Volume per atom, shear modulus, bulk modulus and band gap of crystals of space group Pbcn, calculated values

The following table gives volume per atom, shear modulus, bulk modulus and band gap for 11 crystals of space group Pbcn. The values were obtained from PBEsol calculations performed with the unnamed code.

| crystal | volume per atom (Å³) | shear modulus (GPa) | bulk modulus (GPa) | band gap (eV) |
|---|---|---|---|---|
| In2O3 | 12.3 | 68.89 | 174 | 0.913 |
| Y2S3 | 23.6 | 25.28 | 76 | 1.895 |
| ZnTe2O5 | 14.5 | 31.28 | 68 | 2.301 |
| TiO2 | 10.1 | 88.05 | 223 | 2.660 |
| NbAlO4 | 10.0 | 116.26 | 242 | 2.752 |
| ZnF2 | 11.4 | 33.04 | 104 | 3.564 |
| Sc2O3 | 11.1 | 89.10 | 191 | 3.609 |
| Y2O3 | 13.8 | 69.60 | 157 | 4.294 |
| Al2O3 | 8.4 | 153.16 | 242 | 5.496 |
| SiO2 | 7.7 | 220.51 | 309 | 5.628 |
| MgF2 | 10.8 | 48.25 | 95 | 7.090 |

A larger volume per atom is, for the most part, accompanied by a lower shear modulus. The tendency does not hold for Y2O3 and ZnF2. Although Y2O3 has a larger volume per atom (13.8 Å³, against 11.4 Å³ for ZnF2), its shear modulus of 69.60 GPa is higher than the 33.04 GPa of ZnF2.

The 8 crystals that contain oxygen have a mean volume per atom of 11.0 Å³, compared with 15.3 Å³ for the rest. Of all entries, the volume per atom is largest for Y2S3, at 23.6 Å³, and smallest for SiO2, at 7.7 Å³.